Using SevenNet-l3i5 in SevenNet, we calculated the mean nearest-neighbour distance and surface energy of 7 films that contain nickel, and the results are collected in the table below.

```
crystal        crystal structure    film  mean nearest-neighbour distance (Å)  surface energy (J/m²)
Ni3Pt(111)            Cu3Au type   8.3 Å                                 2.53                  1.900
FeCoNi(001)                 P2/m  18.4 Å                                 2.46                  1.195
Ni2Cu3(100)                 C2/m  10.8 Å                                 2.46                  1.864
NiRuSi2(001)                P2_1  13.7 Å                                 2.38                  1.500
NiPtSiGe(100)             Pmn2_1   3.5 Å                                 2.35                  0.932
NiSi(001)                  P2_13   6.8 Å                                 2.33                  0.790
CoNiB(010)                  Ima2   9.8 Å                                 2.07                  3.075
```

The surface energy spans the range from 0.790 J/m² for NiSi(001) to 3.075 J/m² for CoNiB(010). In this table, the surface energy does not rise or fall in any consistent way with the mean nearest-neighbour distance. Those 3 crystals that contain silicon come out at 1.074 J/m² for the mean surface energy, and the remaining crystals at 2.009 J/m².